Ionisation energy, electron affinity and minimum direct gap of films that contain gallium: calculated values

For 20 films that contain gallium, the ionisation energy, electron affinity and minimum direct gap were calculated with LDA using GPAW, and the values are given below. All calculations were performed on structures previously relaxed with PBEsol.

```
crystal,crystal structure,film,ionisation energy (eV),electron affinity (eV),minimum direct gap (eV)
GaInO3(100),C2/m,6.4 Å,7.1,5.2,1.95
Ga2InP3(100),I-4m2,5.9 Å,5.4,5.2,0.73
AlGaInP3(11-20),P3m1,5.9 Å,5.7,5.1,0.61
Ga3InO6(100),–,"12 Å, In at the surface",7.1,5.0,2.10
AlGaPN(11-20),P3m1,5.3 Å,5.6,4.7,1.19
AlGaO3(100),C2/m,5.9 Å,7.6,4.5,3.08
Al2GaP3(010),Imm2,17.4 Å,5.6,4.5,1.59
GaInP2(11-20),R3m,4.0 Å,5.1,4.5,0.75
Ga4SbAsN2(11-20),–,"7 Å, Sb at the surface",4.9,4.4,0.53
Ga5As3P2(100),Imm2,7.9 Å,5.3,4.3,0.99
GaSb(110),–,"9 Å, Sb at the surface",4.7,4.3,0.90
GaTlAsP(11-20),P3m1,8.2 Å,5.2,4.2,0.98
Al2GaSb3(010),Imm2,13.0 Å,4.8,4.2,1.05
GaAgTe2(110),I-42d,8.9 Å,5.4,4.2,1.25
Ga2SbAs(11-20),R3m,4.2 Å,5.2,4.1,1.44
GaAlSb2(11-20),R3m,4.3 Å,5.0,3.8,1.43
GaInSbN(11-20),R3m,3.9 Å,5.1,3.6,1.71
CaLiGaAs2(11-20),P3m1,4.2 Å,4.5,3.2,1.31
Sc2Al3Ga5N10(11-20),–,"8 Å, Sc at the surface",4.8,2.7,2.12
Y2Al3Ga5N10(11-20),–,"8 Å, Y at the surface",4.1,2.3,1.79
```

Where the ionisation energy is higher, the electron affinity is mostly larger too. This tendency is not followed by AlGaO3(100) and Ga2InP3(100). Although AlGaO3(100) has the higher ionisation energy (7.6 eV, compared with 5.4 eV for Ga2InP3(100)), its electron affinity of 4.5 eV is smaller than the 5.2 eV of Ga2InP3(100).